### Density of states near the Fermi level and maximum shift of a host atom for a set of aluminium vacancies in crystals that contain nitrogen

The following table collects calculated values of the density of states near the Fermi level and maximum shift of a host atom for 9 aluminium vacancies in crystals that contain nitrogen. Each value was obtained with PBEsol, as implemented in VASP.

| crystal | crystal structure | defect | DOS within 0.4 eV of the Fermi level (states/eV per atom) | max. shift of a host atom (Å) |
|---|---|---|---|---|
| Hf4AlGaN2 | P-6m2 | Al vacancy, cell of 31 atoms | 0.40 | 0.060 |
| AlGaAsN | P3m1 | Al vacancy (next to 1 N), cell of 31 atoms | 0.13 | 0.397 |
| AlBSbN | P3m1 | Al vacancy, cell of 35 atoms | 0.10 | 0.407 |
| Al4PN3 | P3m1 | Al vacancy (site 4 of 4), cell of 31 atoms | 0.13 | 0.550 |
| AlIn2As2N | Imm2 | Al vacancy, cell of 29 atoms | 0.33 | 0.729 |
| Al4In2PN5 | P3m1 | Al vacancy (site 4 of 4), cell of 35 atoms | 0.07 | 0.737 |
| Al2Ga2AsN3 | Pm | Al vacancy (3-fold site), cell of 31 atoms | 0.16 | 0.748 |
| Al2PN | R-3m | Al vacancy, cell of 27 atoms | 0.15 | 0.784 |
| AlBAsN | Cm | Al vacancy, cell of 35 atoms | 0.15 | 1.372 |

The maximum shift of a host atom ranges from 0.060 Å for the Al vacancy in Hf4AlGaN2 to 1.372 Å for the Al vacancy in AlBAsN. No clear trend connects the density of states near the Fermi level with the maximum shift of a host atom here. A mean maximum shift of a host atom of 0.402 Å is found for the 3 crystals that contain gallium. The rest of the table gives a mean of 0.763 Å.